# Product of resistivity and mean free path, Drude plasma energy and formation energy of crystals that contain titanium

The table lists product of resistivity and mean free path, Drude plasma energy and formation energy for 19 crystals that contain titanium, calculated with r2SCAN in the unnamed plane-wave code.

| crystal | resistivity × mean free path (×10⁻¹⁶ Ω m²) | Drude plasma energy (eV) | formation energy (eV/atom) |
|---|---|---|---|
| Zr2TiC3 (P-3m1) | 28.001 | 3.45 | -1.00 |
| KTiS2 (P-3m1) | 17.430 | 2.93 | -1.56 |
| TiWC (I-4m2) | 16.832 | 3.12 | -0.43 |
| TiAlNiCu (F-43m) | 16.096 | 3.31 | -0.51 |
| Ti2NiMo (Heusler) | 15.446 | 3.54 | -0.29 |
| TiAlCu (Imma) | 14.865 | 3.79 | -0.40 |
| Ti3Rh2Mo (P4/mmm) | 13.382 | 3.75 | -0.65 |
| Ti2AlW (P4/mmm) | 13.170 | 4.12 | -0.30 |
| Ti2AlMo (P4/mmm) | 12.495 | 4.17 | -0.37 |
| Ti2AlRu3 (P4/mmm) | 12.464 | 4.96 | -0.85 |
| TiAl3Ni2 (P4/mmm) | 11.541 | 4.49 | -0.61 |
| TiCu4Ir (F-43m) | 11.501 | 3.21 | -0.19 |
| TiTaCu2 (Heusler) | 10.642 | 3.64 | 0.09 |
| TiCu2 (P6/mmm) | 8.690 | 5.20 | -0.11 |
| TiAl2Ru3 (P4/mmm) | 7.908 | 6.10 | -0.79 |
| TiNbCu (P4/nmm) | 7.850 | 5.23 | -0.08 |
| TiW2 (I4/mmm) | 7.011 | 6.11 | -0.03 |
| TiCo2Mo (Cmmm) | 6.444 | 5.61 | 0.02 |
| Ti2RuMo (Heusler) | 6.059 | 7.17 | -0.41 |

Zr2TiC3 has the largest product of resistivity and mean free path in the table (28.001 ×10⁻¹⁶ Ω m²), Ti2RuMo the smallest (6.059 ×10⁻¹⁶ Ω m²). Crystals with a higher Drude plasma energy mostly have a smaller product of resistivity and mean free path. TiAlCu and TiCu4Ir depart from this. The Drude plasma energy of TiAlCu is higher (3.79 eV against 3.21 eV), but its product of resistivity and mean free path is larger (14.865 ×10⁻¹⁶ Ω m² against 11.501 ×10⁻¹⁶ Ω m²).